Computed work function and density of states near the Fermi level for films with (001) faces

We report here the work function and density of states near the Fermi level of 14 films with (001) faces, as calculated at the r2SCAN+rVV10 level in VASP. Prior to these calculations, all structures were relaxed with PBE.

<table>
<tr><th>crystal</th><th>crystal structure</th><th>film</th><th>work function (eV)</th><th>DOS within 0.2 eV of the Fermi level (states/eV per atom)</th></tr>
<tr><td>SrSi(001)</td><td>Cmcm</td><td>6.1 Å</td><td>3.11</td><td>1.053</td></tr>
<tr><td>Fe(001)</td><td>bcc</td><td>15.6 Å</td><td>3.88</td><td>0.649</td></tr>
<tr><td>PdSbS(001)</td><td>P2_13</td><td>9.4 Å</td><td>4.94</td><td>0.424</td></tr>
<tr><td>NiB(001)</td><td>Cmcm</td><td>7.5 Å</td><td>5.24</td><td>0.338</td></tr>
<tr><td>VPt2(001)</td><td>–</td><td>13 Å, Pt at the surface</td><td>5.32</td><td>1.101</td></tr>
<tr><td>Zr2HfCN2(001)</td><td>Immm</td><td>14.7 Å</td><td>2.45</td><td>0.336</td></tr>
<tr><td>V2Cl(001)</td><td>C222</td><td>11.5 Å</td><td>4.56</td><td>1.532</td></tr>
<tr><td>AlPt(001)</td><td>P2_13</td><td>4.9 Å</td><td>4.81</td><td>0.365</td></tr>
<tr><td>Zr2TiN3(001)</td><td>I4/mmm</td><td>13.5 Å</td><td>2.13</td><td>0.364</td></tr>
<tr><td>CrTe(001)</td><td>rock salt</td><td>11.4 Å</td><td>4.50</td><td>0.468</td></tr>
<tr><td>HfTa2C3(001)</td><td>Immm</td><td>4.8 Å</td><td>4.31</td><td>0.590</td></tr>
<tr><td>NiSi(001)</td><td>Pnma</td><td>5.6 Å</td><td>4.47</td><td>0.630</td></tr>
<tr><td>CoWP(001)</td><td>Pnma</td><td>10.1 Å</td><td>4.44</td><td>0.586</td></tr>
<tr><td>Ta3Si4Ge2(001)</td><td>C2</td><td>6.7 Å</td><td>4.32</td><td>0.748</td></tr>
</table>

Values of the density of states near the Fermi level range from 0.336 states/eV per atom for Zr2HfCN2(001) to 1.532 states/eV per atom for V2Cl(001). Within this set, the density of states near the Fermi level does not vary with the work function in any systematic way. NiB(001) and VPt2(001) are almost indistinguishable in work function (5.24 eV against 5.32 eV), yet their density of states near the Fermi level differs substantially, being 0.338 states/eV per atom for NiB(001) and 1.101 states/eV per atom for VPt2(001).